The table below collects the ionisation energy, electron affinity and mean nearest-neighbour distance for 8 films that contain sulfur, computed with PBE in VASP 6.6.1.

```
crystal          crystal structure    film  ionisation energy (eV)  electron affinity (eV)  mean nearest-neighbour distance (Å)
Pb3SeS2(110)                I4/mmm   6.1 Å                   4.448                   3.033                                 2.76
PbS(001)                 rock salt   6.0 Å                   4.492                   2.839                                 2.69
BaAg2S2(11-20)               P-3m1   8.8 Å                   4.088                   3.014                                 2.66
Ba2S3(110)                  I4_1md   4.3 Å                   4.255                   2.468                                 2.64
MgZnSeS(11-20)                 R3m   6.0 Å                   5.978                   3.517                                 2.38
Zn3Se2S(11-20)                P3m1   6.0 Å                   5.815                   3.749                                 2.37
Zn2CdS3(100)                Cmc2_1  11.9 Å                   6.245                   4.097                                 2.35
ZnAlInS4(11-20)                R3m   9.9 Å                   5.759                   4.447                                 2.35
```

- Nothing in the table has an electron affinity above that of ZnAlInS4(11-20), 4.447 eV, or below that of Ba2S3(110), 2.468 eV.
- Most of the time, the crystal with the larger mean nearest-neighbour distance is the one with the smaller electron affinity.
- One exception is Pb3SeS2(110) against Ba2S3(110): Pb3SeS2(110) has the larger mean nearest-neighbour distance (2.76 Å against 2.64 Å), yet its electron affinity is larger, 3.033 eV against 2.468 eV.